**Table of mean nearest-neighbour distance and surface energy for films that contain lanthanum**

Each of the 8 films that contain lanthanum in the table was calculated with PBEsol in VASP, and the columns give the resulting mean nearest-neighbour distance and surface energy.

```
crystal        crystal structure   film  mean nearest-neighbour distance (Å)  surface energy (J/m²)
LaSbTe(100)               P4/nmm  4.4 Å                                 3.04                   0.64
LaAgSb2(100)              P4/nmm  8.8 Å                                 2.89                   0.99
LaNi2Ge2(100)             I4/mmm  6.2 Å                                 2.46                   1.50
LaSb(110)              rock salt  4.6 Å                                 3.06                   0.91
LaAuGe(11-20)             P6_3mc  9.0 Å                                 2.72                   1.28
LaAsTe(010)                 Pnma  4.1 Å                                 2.76                   0.81
LaS(001)               rock salt  5.8 Å                                 2.87                   0.66
LaGdO3(11-20)               P3m1  3.8 Å                                 2.17                   1.00
```

Of all entries, LaNi2Ge2(100) has the highest surface energy, 1.50 J/m², and LaSbTe(100) the lowest, 0.64 J/m². The mean nearest-neighbour distance generally runs against the surface energy: a higher surface energy mostly comes with a smaller mean nearest-neighbour distance. Compare LaAgSb2(100) and LaAsTe(010): the surface energy is 0.99 J/m² for LaAgSb2(100) and 0.81 J/m² for LaAsTe(010), yet the mean nearest-neighbour distance of LaAgSb2(100), 2.89 Å, is larger than that of LaAsTe(010), 2.76 Å. LaSb(110) and LaS(001) also break the tendency: LaSb(110) has the higher surface energy, 0.91 J/m² compared with 0.66 J/m², while its mean nearest-neighbour distance of 3.06 Å is larger than the 2.87 Å of LaS(001). Almost the same surface energy (0.99 J/m² for LaAgSb2(100), 1.00 J/m² for LaGdO3(11-20)) goes with a clearly different mean nearest-neighbour distance (2.89 Å against 2.17 Å).